## Maximum gap near the Fermi level and maximum shift of a host atom of point defects in crystals that contain aluminium

The table lists the maximum gap near the Fermi level and maximum shift of a host atom of 6 point defects in crystals that contain aluminium, as calculated with r2SCAN in GPAW.

| crystal | crystal structure | defect | max. gap near the Fermi level (eV) | max. shift of a host atom (Å) |
|---|---|---|---|---|
| AlIn2As3 | P3m1 | Al vacancy, cell of 23 atoms | 0.6 | 0.424 |
| Al5InAs6 | Cm | Li interstitial, cell of 25 atoms | 1.8 | 0.101 |
| AlAs | wurtzite | As-on-Al antisite, cell of 36 atoms | 0.9 | 0.138 |
| GaAlAs2 | Cm | Al vacancy (site 1 of 3), cell of 23 atoms | 1.1 | 0.158 |
| Al6As5P | Pm | Al interstitial, cell of 25 atoms | 0.3 | 0.205 |
| AlGa2As3 | Cmc2_1 | Al vacancy, cell of 23 atoms | 1.0 | 0.178 |

A tendency can be seen for the maximum gap near the Fermi level to be smaller in crystals whose maximum shift of a host atom is larger. This does not hold for every pair. The Al vacancy in AlIn2As3 has a larger maximum shift of a host atom than the Al interstitial in Al6As5P (0.424 Å against 0.205 Å), but a larger maximum gap near the Fermi level (0.6 eV against 0.3 eV). Among the listed crystals, the maximum gap near the Fermi level is largest for the Li interstitial in Al5InAs6, at 1.8 eV, and smallest for the Al interstitial in Al6As5P, at 0.3 eV.